Crystals that contain manganese and their net spin moment per atom and density of states near the Fermi level

We consider here 6 crystals that contain manganese, whose net spin moment per atom and density of states near the Fermi level were computed with PBEsol in PySCF 2.15.1 and are listed in the table that follows. Structural relaxation had been carried out in advance with r2SCAN.

| crystal | structure | net moment per atom (μB) | DOS within 0.2 eV of the Fermi level (states/eV per atom) |
|---|---|---|---|
| MnAl2 | P4/mmm | 0.49 | 0.46 |
| MnAlRu2 | Heusler | 0.54 | 0.33 |
| MnGa2 | P4/mmm | 0.56 | 0.45 |
| MnIn2 | P4/mmm | 1.02 | 0.66 |
| MnAlNi2 | Heusler | 1.06 | 0.66 |
| MnAlFe2 | Heusler | 1.51 | 1.50 |

The extremes of net spin moment per atom are found in MnAlFe2 (1.51 μB) and MnAl2 (0.49 μB). In most cases, the crystal with the higher density of states near the Fermi level of a given pair is also the one with the larger net spin moment per atom.

The tendency does not hold for MnAl2 and MnAlRu2. Although the density of states near the Fermi level of MnAl2 is higher (0.46 states/eV per atom as against 0.33 states/eV per atom), its net spin moment per atom of 0.49 μB is smaller than the 0.54 μB of MnAlRu2. A steady rise in net spin moment per atom is seen in the series MnAl2 0.49 μB, MnGa2 0.56 μB, MnIn2 1.02 μB, where only one element changes, moving down its group.